Table of maximum shift of a host atom and outward shift of the neighbours for point defects in crystals that contain tellurium

For 8 point defects in crystals that contain tellurium I ran bond-order calculations in LAMMPS 22 Jul 2025 to get the maximum shift of a host atom and outward shift of the neighbours. The values are in the table.

\begin{tabular}{lrrrr}
\hline
crystal & crystal structure & defect & max. shift of a host atom (Å) & mean outward shift of neighbours (Å) \\
\hline
ZnTe & wurtzite & Zn vacancy, cell of 35 atoms & 0.1 & -0.15 \\
ZnCd3Te4 & Amm2 & Cd-on-Zn antisite, cell of 32 atoms & 0.1 & 0.13 \\
CdTe & wurtzite & Cd vacancy, cell of 35 atoms & 0.1 & 0.06 \\
Zn2CdTe3 & P3m1 & Cd-on-Zn antisite (site 1 of 2), cell of 24 atoms & 0.1 & 0.12 \\
ZnCdTe2 & P3m1 & Zn vacancy, cell of 35 atoms & 0.3 & 0.05 \\
Cd3TeSe2 & P3m1 & Cd vacancy (site 6 of 6), cell of 35 atoms & 0.1 & 0.12 \\
Cd3Te2Se & I-4m2 & Cd vacancy (next to 4 Te), cell of 29 atoms & 0.0 & 0.00 \\
Cd2TeSe & P3m1 & Se-on-Te antisite, cell of 36 atoms & 0.1 & -0.13 \\
\hline
\end{tabular}

In these crystals the outward shift of the neighbours and the maximum shift of a host atom look unrelated. Of all rows, the Cd-on-Zn antisite in ZnCd3Te4 shows the largest outward shift of the neighbours, at 0.13 Å. The smallest outward shift of the neighbours belongs to the Zn vacancy in ZnTe, at -0.15 Å.